# Crystals of space group Pmm2 that contain sulfur and their lattice parameter c, formation energy and volume per atom

Calculations with PBE+D3(BJ) in GPAW gave the lattice parameter c, formation energy and volume per atom of 19 crystals of space group Pmm2 that contain sulfur. The table shows the results.

| crystal | c (Å) | formation energy (eV/atom) | volume per atom (Å³) |
|---|---|---|---|
| NbWSn2S8 | 6.2017 | -0.528 | 20.57 |
| NbMoSn2S8 | 6.1636 | -0.540 | 20.35 |
| NbReSn2S8 | 6.1851 | -0.486 | 20.21 |
| W3SnSe4S4 | 5.9668 | -0.474 | 20.07 |
| Mo3SnSe4S4 | 5.9551 | -0.550 | 19.89 |
| Re3SnSe4S4 | 6.1951 | -0.268 | 19.75 |
| NbWSe2S2 | 5.6963 | -0.880 | 19.16 |
| NbReWSnS8 | 5.7520 | -0.610 | 18.82 |
| HfVW2S8 | 5.6465 | -1.019 | 18.07 |
| WMo3Se2S6 | 5.5048 | -0.920 | 17.92 |
| Mo2SeS3 | 5.5027 | -0.932 | 17.87 |
| Ta2ReWS8 | 5.5598 | -1.047 | 17.83 |
| Ti2WMoS8 | 5.6327 | -1.072 | 17.67 |
| TaW2MoS8 | 5.5344 | -1.027 | 17.64 |
| WMo3S8 | 5.4557 | -1.006 | 17.30 |
| TiVWMoS8 | 5.5486 | -1.022 | 17.28 |
| ReMo3S8 | 5.4493 | -0.870 | 17.12 |
| VW3S8 | 5.4659 | -0.968 | 17.11 |
| V2WMoS8 | 5.4601 | -0.979 | 16.85 |

The formation energy tends to follow the volume per atom. When the volume per atom is larger, the formation energy is mostly higher. HfVW2S8 and ReMo3S8 go against this trend. HfVW2S8 has the larger volume per atom of the two, 18.07 Å³ against 17.12 Å³. Yet its formation energy is lower: -1.019 eV/atom against -0.870 eV/atom.